### The band gap and formation energy of crystals that contain cadmium

The band gap and formation energy of 12 crystals that contain cadmium were calculated with PBE by means of Quantum ESPRESSO 7.5. The values are reported in the table below. The column of mean atomic masses is derived from the formulae and does not depend on the calculations.

```
crystal      structure  band gap (eV)  mean atomic mass (u)  formation energy (eV/atom)
Be2CdGe2        P4/nmm          0.000                  55.1                       0.266
Cd2Fe3Ni3C2       P4mm          0.000                  59.2                       0.072
VInCd2As4          I-4          0.000                  86.3                      −0.044
CdPd2         P6_3/mmc          0.000                 108.4                      −0.155
MnCdTe2          P-3m1          0.000                 105.6                      −0.161
Mn2ZnCdTe4          Pm          0.259                  99.8                      −0.267
CdSn2Pb3Te6       Amm2          0.000                 144.8                      −0.338
Mg2Cd2HgS5        P3m1          0.658                  63.4                      −0.850
CdHClO          P6_3mc          2.446                  41.2                      −1.102
Zn4CdO5             Cm          0.340                  45.4                      −1.312
Cd3Cl4F2        I4/mmm          2.531                  57.4                      −1.390
CaZnCd2O4           P1          0.783                  49.3                      −1.534
```

In general, a larger band gap is accompanied by a lower formation energy, although the relation is not strict. Comparison of Mn2ZnCdTe4 with CdSn2Pb3Te6 shows a departure from this pattern. The band gap of Mn2ZnCdTe4 is larger (0.259 eV compared with 0.000 eV), whereas its formation energy is higher (−0.267 eV/atom compared with −0.338 eV/atom). The band gaps obtained with PBE usually fall below the measured values.